**Crystals of two elements: volume per atom and density**

The table lists the volume per atom and density of 11 crystals of two elements. All values were calculated with PET-MAD-S 1.6+D3(BJ) in UPET.

| crystal | volume per atom (Å³) | density (g/cm³) |
|---|---|---|
| HgBr2 (P4_2/nmc) | 32.9 | 6.1 |
| NbO2 (I4_1/a) | 11.6 | 6.0 |
| InP (R-3m) | 25.4 | 4.8 |
| SnS2 (R-3m) | 22.9 | 4.4 |
| Rb2O (antifluorite) | 25.1 | 4.1 |
| MgTe (wurtzite) | 33.2 | 3.8 |
| PF5 (P6_3/mmc) | 12.6 | 2.8 |
| ScF3 (ReO3 type) | 16.3 | 2.6 |
| SiO2 (P1) | 16.9 | 2.0 |
| K2S (antifluorite) | 32.7 | 1.9 |
| TiO2 (C222_1) | 24.0 | 1.8 |

No clear link between density and volume per atom appears here. The density follows from two numbers: the mean atomic mass and the volume per atom. Mass in u divided by volume in Å³, times 1.6605, gives the density in g/cm³. The volume per atom ranges from 11.6 Å³ for NbO2 to 33.2 Å³ for MgTe. A similar density does not mean a similar volume per atom. HgBr2 has 6.1 g/cm³ and 32.9 Å³, while NbO2 has 6.0 g/cm³ and 11.6 Å³.